## Formation energy and band gap of crystals that contain gallium, calculated values

Using Quantum ESPRESSO at the PBEsol level, I obtained the formation energy and band gap of 8 crystals that contain gallium, as listed below. Unlike the other columns, the mean atomic mass comes from the formula and not from any calculation.

| crystal | mean atomic mass (u) | formation energy (eV/atom) | band gap (eV) |
|---|---|---|---|
| Mg3GaAs (Pm-3m) | 43.5 | 0.08 | 0.00 |
| Ga4B2Sb3N3 (Cm) | 59.0 | 0.04 | 0.00 |
| GaAs (rock salt) | 72.3 | -0.05 | 0.00 |
| AlGa7Sb2As6 (Pm) | 75.5 | -0.24 | 0.00 |
| Al2GaP3 (Cm) | 36.1 | -0.52 | 1.46 |
| AlGaFePd (P4mm) | 64.7 | -0.53 | 0.00 |
| ScAl2GaP4 (Pm) | 36.6 | -0.58 | 1.41 |
| Al2Ga2CO4 (Cc) | 29.9 | -1.85 | 3.26 |

The formation energy and the band gap tend to move in opposite directions: where the formation energy is higher, the band gap is mostly smaller. I note an exception in Al2GaP3 and AlGaFePd: Al2GaP3 has the higher formation energy (-0.52 eV/atom, against -0.53 eV/atom for AlGaFePd), while its band gap of 1.46 eV is larger than the 0.00 eV of AlGaFePd. The mean formation energy is -0.74 eV/atom among the 5 crystals that contain aluminium and 0.02 eV/atom among the others. Nearly the same formation energy does not mean the same band gap here: Al2GaP3 has -0.52 eV/atom and 1.46 eV, AlGaFePd has -0.53 eV/atom and 0.00 eV.